This record gives calculated work function and density of states near the Fermi level for 7 films with (11-20) faces that contain silicon. The calculations were run in the unnamed plane-wave code with r2SCAN.

<table>
<tr><th>crystal</th><th>crystal structure</th><th>film</th><th>work function (eV)</th><th>DOS within 0.2 eV of the Fermi level (states/eV per atom)</th></tr>
<tr><td>CoNi2IrSi6Ge2(11-20)</td><td>–</td><td>8 Å, Ir at the surface</td><td>5.03</td><td>0.35</td></tr>
<tr><td>Co3Ni5Ru2Si20(11-20)</td><td>–</td><td>9 Å, Ru at the surface</td><td>4.97</td><td>0.36</td></tr>
<tr><td>Co3Ni5Pt2Si20(11-20)</td><td>–</td><td>9 Å, Pt at the surface</td><td>4.94</td><td>0.25</td></tr>
<tr><td>MoSiC2(11-20)</td><td>P6_3mc</td><td>6.1 Å</td><td>4.77</td><td>0.30</td></tr>
<tr><td>W2SiC(11-20)</td><td>P-6m2</td><td>7.4 Å</td><td>4.47</td><td>0.44</td></tr>
<tr><td>VSi2(11-20)</td><td>P6_222</td><td>5.3 Å</td><td>4.37</td><td>0.66</td></tr>
<tr><td>CaSiGe(11-20)</td><td>R3m</td><td>5.9 Å</td><td>3.64</td><td>0.74</td></tr>
</table>

Crystals with a higher density of states near the Fermi level generally had a smaller work function. Against the tendency, CoNi2IrSi6Ge2(11-20) shows a higher density of states near the Fermi level than Co3Ni5Pt2Si20(11-20) (0.35 states/eV per atom vs. 0.25 states/eV per atom), while its work function is larger (5.03 eV vs. 4.94 eV). A mean density of states near the Fermi level of 0.32 states/eV per atom was found for the 3 crystals that contain nickel, compared with 0.54 states/eV per atom for the remainder. The upper end of the density of states near the Fermi level range was 0.74 states/eV per atom, for CaSiGe(11-20). The lower end was 0.25 states/eV per atom, for Co3Ni5Pt2Si20(11-20).